Calculated minimum direct gap and maximum zone-centre phonon frequency without LO shift for crystals of space group P4/nmm that contain oxygen

Below are the minimum direct gap and maximum zone-centre phonon frequency without LO shift of 8 crystals of space group P4/nmm that contain oxygen. The calculations used PBE as implemented in VASP.

```
crystal  minimum direct gap (eV)  max. phonon at Γ, no LO shift (cm⁻¹)
WMoO6                       0.18                                1018.8
ScClO                       4.18                                 600.5
MgSnO2                      2.19                                 540.1
YClO                        5.12                                 503.7
LaCuSO                      1.69                                 449.7
LaClO                       4.10                                 447.8
LaAgSO                      1.34                                 440.7
LaCuTeO                     1.23                                 391.4
```

Knowing the maximum zone-centre phonon frequency without LO shift of a crystal in this table tells little about its minimum direct gap. The series ScClO 4.18 eV, YClO 5.12 eV, LaClO 4.10 eV changes only one element down a group. The minimum direct gap rises at some steps and falls at others.